### Calculated density, formation energy, lattice parameter a and lattice parameter b of crystals of space group C222 that contain platinum

For 12 crystals of space group C222 that contain platinum, the table gives density, formation energy, lattice parameter a and lattice parameter b as calculated with MACE-MPA-0 in MACE.

| crystal | density (g/cm³) | formation energy (eV/atom) | a (Å) | b (Å) |
|---|---|---|---|---|
| Hf2CoPt3Si4 | 12.22 | -0.78 | 5.4708 | 10.12 |
| Zr2Ni2PtRuSi4 | 7.95 | -0.83 | 5.4031 | 10.11 |
| TiAl8Pt3 | 7.05 | -0.52 | 5.3776 | 8.67 |
| Ta4Al11Pt | 8.18 | -0.38 | 5.3613 | 8.57 |
| Al8CuPtIr2 | 7.55 | -0.57 | 5.3071 | 8.43 |
| Nb2Co2NiPtSi4 | 8.41 | -0.55 | 5.1626 | 9.90 |
| Al8Cu2PtRu | 5.73 | -0.43 | 5.1163 | 8.52 |
| Al8Cu2PtRh | 5.75 | -0.48 | 5.1093 | 8.51 |
| Al8Cu2PtIr | 6.53 | -0.47 | 5.1040 | 8.53 |
| Al8Cu2AgPt | 5.59 | -0.25 | 5.0968 | 8.65 |
| Al8CoCu2Pt | 5.53 | -0.39 | 5.0312 | 8.45 |
| Al4Pt2W3 | 12.80 | -0.13 | 4.7541 | 8.37 |

Crystals with a larger lattice parameter a mostly have a larger lattice parameter b as well, though not without exceptions. Compare Al8CuPtIr2 with Al8Cu2AgPt: Al8CuPtIr2 has the larger lattice parameter a, 5.3071 Å against 5.0968 Å, and still its lattice parameter b (8.43 Å) is smaller than that of Al8Cu2AgPt (8.65 Å).